## Computed defect formation energy, density of states near the Fermi level and maximum shift of a host atom of carbon interstitials

Calculations with PBEsol in the unnamed plane-wave code supplied the defect formation energy, density of states near the Fermi level and maximum shift of a host atom of the 12 carbon interstitials shown in the table.

| crystal | crystal structure | defect | defect formation energy (eV) | DOS within 0.4 eV of the Fermi level (states/eV per atom) | max. shift of a host atom (Å) |
|---|---|---|---|---|---|
| Ir | fcc | C interstitial, cell of 28 atoms | 2.71 | 0.90 | 0.1 |
| W2C | Pbcn | C interstitial, cell of 25 atoms | 1.84 | 0.49 | 0.2 |
| Nb10Si6C | P-31m | C interstitial, cell of 35 atoms | -0.52 | 0.48 | 0.1 |
| Ta5Si3 | P6_3/mcm | C interstitial, cell of 33 atoms | -3.05 | 0.46 | 0.1 |
| ThLuAl6 | P-6m2 | C interstitial, cell of 25 atoms | 1.13 | 0.43 | 0.0 |
| Tl2Au | I4/mcm | C interstitial, cell of 25 atoms | 3.75 | 0.39 | 0.5 |
| Hf2InN | P6_3/mmc | C interstitial, cell of 33 atoms | 1.72 | 0.33 | 2.2 |
| HfTiSi4 | F222 | C interstitial, cell of 37 atoms | 1.89 | 0.30 | 0.3 |
| ZrN | rock salt | C interstitial, cell of 33 atoms | 4.32 | 0.29 | 1.4 |
| ZrTaC2 | C2/m | C interstitial, cell of 33 atoms | 3.99 | 0.25 | 0.3 |
| ZrHf2C3 | P-3m1 | C interstitial, cell of 25 atoms | 4.01 | 0.17 | 0.3 |
| LuYB4C4 | P4/m | C interstitial, cell of 41 atoms | 3.29 | 0.15 | 0.8 |

Where the density of states near the Fermi level is higher, the maximum shift of a host atom is usually smaller. One departure from the trend concerns the C interstitial in Hf2InN and the C interstitial in ZrHf2C3. The density of states near the Fermi level is 0.33 states/eV per atom for the C interstitial in Hf2InN and 0.17 states/eV per atom for the C interstitial in ZrHf2C3, while the maximum shift of a host atom is 2.2 Å and 0.3 Å respectively, so the maximum shift of a host atom of the C interstitial in Hf2InN is larger.

The defects considered carry no charge, and the reference for their energies is exchange of atoms with the pure elements.